### Formation energy and band gap in crystals of space group R-3

The formation energy and band gap of 8 crystals of space group R-3 were calculated with PBEsol, using VASP, and are collected in the table.

```
crystal,formation energy (eV/atom),band gap (eV)
Ba2Zr2V3O12,-2.87,0.000
TiGaO3,-2.42,0.000
Li16Ta2N8O,-1.00,3.363
NbAgS3,-0.58,0.000
SnPb6S7,-0.54,0.000
FeMo6Se8,-0.43,0.000
Pd3PtSe8,-0.29,0.000
Cr2Te3,-0.14,0.000
```

Within the present data, the band gap gives no clear indication of the formation energy. The formation energy of Cr2Te3, -0.14 eV/atom, is the highest formation energy in the set. At the other end lies Ba2Zr2V3O12, with -2.87 eV/atom. Separating the 3 crystals that contain oxygen from the others gives mean formation energy values of -2.10 eV/atom and -0.40 eV/atom, respectively.

With PBEsol, calculated band gaps generally fall below the measured values.